For 6 crystals that contain zirconium, Poisson's ratio and density of states near the Fermi level were calculated with PBE, using GPAW. The results are tabulated below.

```
crystal	structure	Poisson's ratio	DOS within 0.2 eV of the Fermi level (states/eV per atom)
ZrHf	WC type	0.3025	0.9
ZrWC	P3m1	0.3321	0.5
ZrVC2	P4/mmm	0.2132	0.5
ZrHfN2	P4/mmm	0.2485	0.3
ZrBe5	P6/mmm	0.1661	0.3
ZrTiC2	P4/mmm	0.2086	0.2
```

The highest density of states near the Fermi level in the table belongs to ZrHf (0.9 states/eV per atom), the lowest to ZrTiC2 (0.2 states/eV per atom). In most pairs of crystals, the one with the higher Poisson's ratio also has the higher density of states near the Fermi level. An exception: ZrWC has a higher Poisson's ratio than ZrHf (0.3321, 0.3025), while its density of states near the Fermi level of 0.5 states/eV per atom is lower than the 0.9 states/eV per atom of ZrHf.